This file holds volume per atom, Young's modulus and density for 11 crystals of space group F-43m. The values come from PET-OMat-S calculations run in UPET.

<table>
<tr><th>crystal</th><th>volume per atom (Å³)</th><th>Young's modulus (GPa)</th><th>density (g/cm³)</th></tr>
<tr><td>GaMo4Te8</td><td>25.5</td><td>100</td><td>7.40</td></tr>
<tr><td>BeMoO4</td><td>20.0</td><td>77</td><td>2.34</td></tr>
<tr><td>ScTaMo4</td><td>17.6</td><td>158</td><td>9.59</td></tr>
<tr><td>ScHfIr4</td><td>16.9</td><td>266</td><td>16.29</td></tr>
<tr><td>AlFeNiAg</td><td>13.8</td><td>69</td><td>7.52</td></tr>
<tr><td>Ti2CoSi</td><td>13.6</td><td>124</td><td>5.57</td></tr>
<tr><td>BaSrVSbO6</td><td>13.5</td><td>143</td><td>6.08</td></tr>
<tr><td>BaInCuH6</td><td>13.2</td><td>66</td><td>4.51</td></tr>
<tr><td>TiCo4Mo</td><td>12.1</td><td>272</td><td>8.71</td></tr>
<tr><td>TiCuPbH6</td><td>11.1</td><td>60</td><td>5.41</td></tr>
<tr><td>Al4NiPdO8</td><td>10.3</td><td>90</td><td>4.64</td></tr>
</table>

The Young's modulus is highest for TiCo4Mo and lowest for TiCuPbH6. The values are 272 GPa and 60 GPa. In most cases, the Young's modulus is higher where the density is higher. This is a tendency, not a rule. The trend does not hold for AlFeNiAg and Ti2CoSi. Density: 7.52 g/cm³ for AlFeNiAg, 5.57 g/cm³ for Ti2CoSi. Young's modulus: 69 GPa for AlFeNiAg, 124 GPa for Ti2CoSi. So AlFeNiAg has the higher density, but its Young's modulus is lower.